**Films with (10-10) faces, with surface energy, density of states near the Fermi level and work function**

Below are 9 films with (10-10) faces, each with its surface energy, density of states near the Fermi level and work function as calculated with PBE in VASP.

| crystal | crystal structure | film | surface energy (J/m²) | DOS within 0.2 eV of the Fermi level (states/eV per atom) | work function (eV) |
|---|---|---|---|---|---|
| Nb2C(10-10) | CdI2 type | 10.9 Å | 3.028 | 0.7 | 3.25 |
| TiTaB2(10-10) | R-3m | 3.7 Å | 2.929 | 0.7 | 3.31 |
| Hf2CO(10-10) | R-3m | 4.7 Å | 2.262 | 0.5 | 3.81 |
| V2AlC(10-10) | P6_3/mmc | 10.1 Å | 3.041 | 0.8 | 3.87 |
| In3Ag2(10-10) | P-3m1 | 8.3 Å | 0.514 | 0.4 | 4.00 |
| Al6Co2CuIr3(10-10) | P-3m1 | 7.3 Å | 2.016 | 0.5 | 4.58 |
| NiTe2(10-10) | CdI2 type | 13.3 Å | 0.430 | 0.5 | 4.72 |
| PdTe2(10-10) | CdI2 type | 17.7 Å | 0.375 | 0.4 | 4.72 |
| Pt2B(10-10) | P6_3/mmc | 7.6 Å | 1.140 | 0.4 | 5.28 |

Crystals with a larger work function mostly have a lower surface energy. TiTaB2(10-10) and V2AlC(10-10) are one counterexample. The work function of V2AlC(10-10) (3.87 eV) is larger than that of TiTaB2(10-10) (3.31 eV), but the surface energy of V2AlC(10-10) (3.041 J/m²) is higher than that of TiTaB2(10-10) (2.929 J/m²).